Maximum atomic spin moment and Fermi velocity of crystals that contain nickel

For 9 crystals that contain nickel, the table gives the maximum atomic spin moment and Fermi velocity. The calculations used LDA as implemented in FLEUR MaX-R8.1. The crystal structures had been relaxed beforehand with PBEsol.

```
crystal             max. spin moment of an atom (μB)  mean Fermi velocity (×10⁵ m/s)
Fe2NiPd (Pmm2)                                   2.6                            2.84
MnNiTe2 (P-3m1)                                  3.2                            3.61
CoNi2Si (Heusler)                                0.9                            2.14
NiCu2Pt (F-43m)                                  0.0                            2.09
FeNiPt2 (P4/mmm)                                 3.0                            3.08
FeNiPdPt (P2/m)                                  2.9                            2.87
NiPd (WC type)                                   0.8                            2.15
Co2NiRu (P4/mmm)                                 0.9                            2.76
CoNi3 (Cu3Au type)                               1.6                            2.33
```

MnNiTe2 has the highest Fermi velocity, at 3.61 ×10⁵ m/s, and NiCu2Pt the lowest, at 2.09 ×10⁵ m/s. The maximum atomic spin moment tends to be larger in crystals whose Fermi velocity is higher. For NiPd and CoNi2Si the order is not as expected. NiPd has a higher Fermi velocity (2.15 ×10⁵ m/s against 2.14 ×10⁵ m/s) and a smaller maximum atomic spin moment (0.8 μB against 0.9 μB).